This table covers 11 films with (110) faces. Its columns give the ionisation energy, band gap and electron affinity. The numbers come from PW91 calculations run in PySCF 2.15.1. The crystal structures were relaxed before these calculations. This was done with another method, PBEsol.

```
crystal,crystal structure,film,ionisation energy (eV),band gap (eV),electron affinity (eV)
HgS(110),zinc blende,12.5 Å,5.43,0.517,4.913
SnSe2(110),I-42d,10.2 Å,5.84,1.112,4.730
Ba3Pb2S5(110),–,"11 Å, Pb at the surface",5.23,0.585,4.644
AgCl(110),rock salt,15.4 Å,5.57,0.929,4.641
InTe(110),C2/m,8.3 Å,4.81,0.405,4.407
Cd2SeS(110),–,"9 Å, S at the surface",5.82,1.463,4.356
CdSe(110),–,"9 Å, Se at the surface",5.68,1.479,4.200
BN(110),zinc blende,7.7 Å,6.72,2.527,4.198
ZnSnAs2(110),I-42d,4.1 Å,5.03,0.950,4.085
SnS(110),rock salt,8.1 Å,4.63,0.887,3.739
AlAgS2(110),I-42d,4.0 Å,6.46,2.723,3.738
```

- Now compare the band gap with the ionisation energy. Crystals with a larger band gap mostly have a higher ionisation energy as well. This is a tendency, not a strict rule.
- Take CdSe(110) and SnSe2(110) as a counterexample. Their band gap values are 1.479 eV and 1.112 eV. Their ionisation energy values are 5.68 eV and 5.84 eV. So CdSe(110) has the larger band gap, but its ionisation energy is lower.
- The band gap is largest for AlAgS2(110). Its value is 2.723 eV. The band gap is smallest for InTe(110). Its value is 0.405 eV.